### Results for crystals that contain gold: maximum zone-centre phonon frequency without LO shift, elastic constant C12 and elastic constant C13

Below are the maximum zone-centre phonon frequency without LO shift, elastic constant C12 and elastic constant C13 of 14 crystals that contain gold. They were calculated with MACE, using MACE-MPA-0.

| crystal | structure | max. phonon at Γ, no LO shift (cm⁻¹) | C12 (GPa) | C13 (GPa) |
|---|---|---|---|---|
| SmYAu2Bi4 | P4mm | 115 | 35.3 | 49 |
| InAu2 | I4/mmm | 140 | 76.2 | 86 |
| NiAuSn2 | P-31m | 211 | 78.0 | 55 |
| AgAuPdBi | R-3m | 109 | 81.5 | 71 |
| MgAu2 | I4/mmm | 213 | 85.0 | 88 |
| LuYAu6 | R-3m | 138 | 87.6 | 72 |
| Cu2Ag2Au3Sn2 | P3m1 | 143 | 90.9 | 69 |
| InAu9SnSb | P4mm | 114 | 97.5 | 96 |
| ZnCo3Au3Pd | P4mm | 202 | 98.4 | 132 |
| InAuO | P4/mmm | 277 | 114.6 | 84 |
| Al2Au3Pd3 | R-3m | 270 | 140.0 | 79 |
| Mn2Au3Ir3 | P-4m2 | 209 | 151.2 | 152 |
| In4Ni7Au | P-6m2 | 227 | 225.5 | 51 |
| NdAuIrSi3 | P-6m2 | 331 | 286.2 | 100 |

The highest maximum zone-centre phonon frequency without LO shift was found for NdAuIrSi3, at 331 cm⁻¹. The lowest maximum zone-centre phonon frequency without LO shift belonged to AgAuPdBi, at 109 cm⁻¹. As a tendency, the elastic constant C12 was higher for crystals with a higher maximum zone-centre phonon frequency without LO shift. Against this tendency, the elastic constant C12 of NiAuSn2 (78.0 GPa) was lower than that of InAu9SnSb (97.5 GPa), even though its maximum zone-centre phonon frequency without LO shift was higher (211 cm⁻¹ against 114 cm⁻¹). MgAu2 also departed from the tendency when compared with ZnCo3Au3Pd. Its maximum zone-centre phonon frequency without LO shift was higher (213 cm⁻¹ against 202 cm⁻¹), but its elastic constant C12 was lower (85.0 GPa against 98.4 GPa).